### Maximum shift of a host atom, gap between filled and empty levels and outward shift of the neighbours across point defects in crystals that contain silicon

The table lists maximum shift of a host atom, gap between filled and empty levels and outward shift of the neighbours for 12 point defects in crystals that contain silicon. All values were calculated with PBE in Quantum ESPRESSO 7.5.

```json
[
  {"crystal": "SiO2", "crystal structure": "C2", "defect": "O vacancy (site 5 of 8), cell of 23 atoms", "max. shift of a host atom (Å)": 0.298, "gap between filled and empty levels (eV)": 4.713, "mean outward shift of neighbours (Å)": -0.275},
  {"crystal": "Hf2SiGeO8", "crystal structure": "I-4", "defect": "O vacancy (next to 1 Ge), cell of 23 atoms", "max. shift of a host atom (Å)": 0.341, "gap between filled and empty levels (eV)": 3.130, "mean outward shift of neighbours (Å)": -0.340},
  {"crystal": "SiGeO4", "crystal structure": "Cmmm", "defect": "O vacancy (next to 1 Ge and 2 Si), +1.6% biaxial strain in the (001) plane, cell of 23 atoms", "max. shift of a host atom (Å)": 0.739, "gap between filled and empty levels (eV)": 2.937, "mean outward shift of neighbours (Å)": -0.178},
  {"crystal": "Mg4SiGeO8", "crystal structure": "P3m1", "defect": "Ge-on-Mg antisite (site 1 of 2), cell of 28 atoms", "max. shift of a host atom (Å)": 0.199, "gap between filled and empty levels (eV)": 2.127, "mean outward shift of neighbours (Å)": 0.148},
  {"crystal": "SiPbC2", "crystal structure": "R3m", "defect": "Si-on-Pb antisite, −1% biaxial strain in the (0001) plane, cell of 28 atoms", "max. shift of a host atom (Å)": 0.320, "gap between filled and empty levels (eV)": 0.720, "mean outward shift of neighbours (Å)": -0.280},
  {"crystal": "SiSn", "crystal structure": "wurtzite", "defect": "Si-on-Sn antisite, cell of 36 atoms", "max. shift of a host atom (Å)": 0.203, "gap between filled and empty levels (eV)": 0.062, "mean outward shift of neighbours (Å)": -0.189},
  {"crystal": "Si6Ge9Sn", "crystal structure": "P3m1", "defect": "Ge vacancy (site 8 of 9), cell of 47 atoms", "max. shift of a host atom (Å)": 0.669, "gap between filled and empty levels (eV)": 0.000, "mean outward shift of neighbours (Å)": -0.423},
  {"crystal": "SiC", "crystal structure": "wurtzite", "defect": "C vacancy, cell of 35 atoms", "max. shift of a host atom (Å)": 0.031, "gap between filled and empty levels (eV)": 0.000, "mean outward shift of neighbours (Å)": -0.019},
  {"crystal": "Si", "crystal structure": "P6_3/mmc", "defect": "Si vacancy, cell of 35 atoms", "max. shift of a host atom (Å)": 0.147, "gap between filled and empty levels (eV)": 0.000, "mean outward shift of neighbours (Å)": -0.124},
  {"crystal": "TiPtSi", "crystal structure": "I-4m2", "defect": "Si vacancy, −0.8% biaxial strain in the (001) plane, cell of 23 atoms", "max. shift of a host atom (Å)": 0.062, "gap between filled and empty levels (eV)": 0.000, "mean outward shift of neighbours (Å)": 0.062},
  {"crystal": "ZrPtSi", "crystal structure": "Pnma", "defect": "Pt vacancy, cell of 23 atoms", "max. shift of a host atom (Å)": 0.111, "gap between filled and empty levels (eV)": 0.000, "mean outward shift of neighbours (Å)": -0.084},
  {"crystal": "Ge2SiN4", "crystal structure": "P2_1/m", "defect": "N vacancy (site 3 of 4), cell of 27 atoms", "max. shift of a host atom (Å)": 0.084, "gap between filled and empty levels (eV)": 0.000, "mean outward shift of neighbours (Å)": -0.076}
]
```

The outward shift of the neighbours ranges from −0.423 Å for the Ge vacancy in Si6Ge9Sn to 0.148 Å for the Ge-on-Mg antisite in Mg4SiGeO8. As a rule, a larger maximum shift of a host atom comes with a smaller outward shift of the neighbours. The rule is not strict.

The O vacancy in SiGeO4 and the Si-on-Pb antisite in SiPbC2 are one exception. The maximum shift of a host atom of the O vacancy in SiGeO4 is larger (0.739 Å against 0.320 Å). But its outward shift of the neighbours is larger (−0.178 Å against −0.280 Å). The same happens with the Ge-on-Mg antisite in Mg4SiGeO8 and the N vacancy in Ge2SiN4. Here the Ge-on-Mg antisite in Mg4SiGeO8 has a larger maximum shift of a host atom of 0.199 Å, while the N vacancy in Ge2SiN4 has 0.084 Å. Still, the outward shift of the neighbours of the Ge-on-Mg antisite in Mg4SiGeO8 is larger: 0.148 Å, compared with −0.076 Å for the N vacancy in Ge2SiN4.